Here are lattice parameter c, density, volume per atom and lattice parameter b for 12 crystals of space group P2_1/m that contain nitrogen. All values come from SevenNet-l3i5 calculations run in SevenNet.

| crystal | c (Å) | density (g/cm³) | volume per atom (Å³) | b (Å) |
|---|---|---|---|---|
| HfTi2N3 | 7.5345 | 8.46 | 10.3 | 3.08 |
| Si2GeN4 | 7.8299 | 3.89 | 11.3 | 2.98 |
| Ge2SiN4 | 7.9455 | 4.55 | 12.0 | 3.05 |
| YSc2N3 | 8.0645 | 4.83 | 12.7 | 3.29 |
| BaCNClO | 8.1101 | 3.52 | 20.3 | 4.52 |
| SiGeSnN4 | 8.3439 | 4.87 | 13.4 | 3.15 |
| Ge2SnN4 | 8.4515 | 5.35 | 14.2 | 3.23 |
| GeSn2N4 | 8.6847 | 5.51 | 15.8 | 3.36 |
| Hf2GeN4 | 8.6904 | 7.72 | 14.9 | 3.39 |
| Zr2N2O | 8.7831 | 5.74 | 13.1 | 3.48 |
| BaCSNCl | 9.0099 | 3.12 | 24.5 | 4.68 |
| BaTeCNCl | 10.5069 | 3.82 | 28.4 | 4.54 |

The volume per atom runs from 10.3 Å³ for HfTi2N3 up to 28.4 Å³ for BaTeCNCl. Lattice parameter b and volume per atom tend to go up together here: where the lattice parameter b is larger, the volume per atom is mostly larger as well. Compare YSc2N3 with SiGeSnN4: lattice parameter b is 3.29 Å and 3.15 Å, volume per atom is 12.7 Å³ and 13.4 Å³. So YSc2N3 has the larger lattice parameter b but the smaller volume per atom.